## A comparison of electron affinity, band gap and mean nearest-neighbour distance among films that contain fluorine

For 10 films that contain fluorine, the electron affinity, band gap and mean nearest-neighbour distance were calculated with PBEsol using Quantum ESPRESSO, and the results are collected in the following table.

| crystal | crystal structure | film | electron affinity (eV) | band gap (eV) | mean nearest-neighbour distance (Å) |
|---|---|---|---|---|---|
| KF(001) | rock salt | 10.6 Å | 0.8 | 5.3 | 2.62 |
| SrF2(110) | fluorite | 10.2 Å | 0.9 | 5.5 | 2.44 |
| RbNaF2(110) | P4/mmm | 10.6 Å | 1.0 | 4.6 | 2.46 |
| ZrNF(110) | half-Heusler | 5.5 Å | 2.4 | 2.5 | 2.17 |
| BaLiTeF(100) | P4/nmm | 4.5 Å | 2.6 | 2.2 | 2.58 |
| LaAgF4(11-20) | R-3m | 8.3 Å | 2.9 | 2.5 | 2.33 |
| LiAlF4(110) | – | 9 Å, F at the surface | 3.0 | 6.6 | 1.72 |
| Mg3Br4F2(100) | I4/mmm | 3.9 Å | 4.1 | 2.6 | 2.24 |
| Si3F(111) | – | 9 Å, H-capped, F at the surface | 5.8 | 0.8 | 1.98 |
| CsRbNiF6(110) | F-43m | 12.3 Å | 6.0 | 1.5 | 2.05 |

The electron affinity and the mean nearest-neighbour distance broadly move in opposite directions. Where the electron affinity is larger, the mean nearest-neighbour distance is usually smaller. The trend does not hold for every pair. For BaLiTeF(100) the electron affinity is 2.6 eV, larger than the 0.9 eV of SrF2(110), but the mean nearest-neighbour distance of BaLiTeF(100) is 2.58 Å, which is larger than the 2.44 Å found for SrF2(110). Of the crystals listed, KF(001) has the largest mean nearest-neighbour distance (2.62 Å), while the smallest mean nearest-neighbour distance belongs to LiAlF4(110) (1.72 Å).